This table holds calculated values of band gap, density and mean nearest-neighbour distance for 12 crystals that contain zinc. The calculations used SCAN+rVV10 and were run in VASP 6.6.1.

| crystal | structure | band gap (eV) | density (g/cm³) | mean nearest-neighbour distance (Å) |
|---|---|---|---|---|
| ZnO | wurtzite | 1.14 | 5.76 | 1.9653 |
| HfZnN2 | I4_1/amd | 1.36 | 10.17 | 2.1714 |
| ZnO | CsCl type | 0.00 | 7.41 | 2.2797 |
| Zn2SiSnP4 | I-4 | 1.40 | 4.08 | 2.3133 |
| ZnS | P6_3mc | 2.73 | 4.21 | 2.3181 |
| Zn3HgS4 | P-43m | 1.69 | 5.29 | 2.3543 |
| ZnS | P6_222 | 2.16 | 4.61 | 2.3638 |
| ZnHg3S4 | P-43m | 0.28 | 6.95 | 2.4146 |
| MgZn3Se4 | P-4m2 | 2.08 | 4.79 | 2.4602 |
| Zn3HgSe4 | P-4m2 | 0.87 | 6.20 | 2.4692 |
| Zn3CdSe4 | P-4m2 | 1.47 | 5.44 | 2.4701 |
| Zn6Mo | Fm-3m | 0.00 | 7.49 | 2.6752 |

In most pairs of crystals, the one with the higher density has the smaller band gap. An exception appears between HfZnN2 (density 10.17 g/cm³, band gap 1.36 eV) and ZnHg3S4 (density 6.95 g/cm³, band gap 0.28 eV). The density is higher for HfZnN2, but its band gap is larger. The comparison of MgZn3Se4 with Zn2SiSnP4 gives one more exception. With 4.79 g/cm³, the density of MgZn3Se4 is higher than the 4.08 g/cm³ of Zn2SiSnP4, but the band gap of MgZn3Se4 is larger, 2.08 eV against 1.40 eV.